Electron affinity, ionisation energy and minimum direct gap of films with (010) faces

This table lists the electron affinity, ionisation energy and minimum direct gap of 7 films with (010) faces. The values were calculated with WC in GPAW 26.7.0. These calculations start from structures that had already been relaxed with PBE.

```
crystal,crystal structure,film,electron affinity (eV),ionisation energy (eV),minimum direct gap (eV)
Ge2N2O(010),Cmc2_1,8.8 Å,4.819,6.519,1.7
Ta2O5(010),Cmmm,13.1 Å,4.765,5.670,1.9
Al3AsP2(010),Imm2,11.8 Å,4.477,5.485,1.6
Ga5AsP4(010),Cm,7.9 Å,4.129,5.318,1.4
BiSbTe2Se(010),Cm,4.2 Å,3.389,4.825,1.5
Ge2Sb2Te5(010),Cm,12.2 Å,3.979,4.522,0.6
TaNO(010),P2_1/c,7.6 Å,2.540,3.303,0.8
```

The ionisation energy and the minimum direct gap seem to rise together. There may be exceptions to this. The trend does not hold for Ge2N2O(010) and Ta2O5(010). Ge2N2O(010) has an ionisation energy of 6.519 eV, while Ta2O5(010) has 5.670 eV. However, Ge2N2O(010) has a minimum direct gap of 1.7 eV, which is smaller than the 1.9 eV of Ta2O5(010). The minimum direct gap ranges from 0.6 eV for Ge2Sb2Te5(010) to 1.9 eV for Ta2O5(010).